## Density and volume per atom of crystals of space group Cmmm that contain fluorine

The table lists density and volume per atom for 14 crystals of space group Cmmm that contain fluorine, all calculated with PBE in VASP.

```
crystal   density (g/cm³)  volume per atom (Å³)
ScTa3F              10.49                  19.2
Ta2SiOF2             8.21                  15.0
ZnPd4F3              7.61                  15.0
HoAuF4               6.37                  19.0
Sc2TaF3              6.19                  14.7
HoHgF4               6.14                  19.9
TaF3                 5.61                  17.6
Ge2F3                4.37                  15.4
BaMg3F8              3.92                  12.8
Zn2BF                3.56                  18.8
YGaF4                3.33                  19.5
BF                   3.23                   7.7
TiClF                2.63                  21.6
SiF                  2.30                  17.0
```

TiClF shows the largest volume per atom here (21.6 Å³), BF the smallest (7.7 Å³). The density does not follow the volume per atom in any clear way across these crystals. Recall that density equals mean atomic mass over volume per atom. For masses in u and volumes in Å³, the factor 1.6605 converts the quotient to g/cm³. With a volume per atom of 19.2 Å³ and 19.5 Å³, ScTa3F and YGaF4 are close, but their density differs clearly, 10.49 g/cm³ against 3.33 g/cm³.

Keep in mind that volumes from PBE are usually slightly too large, so the densities are slightly too low.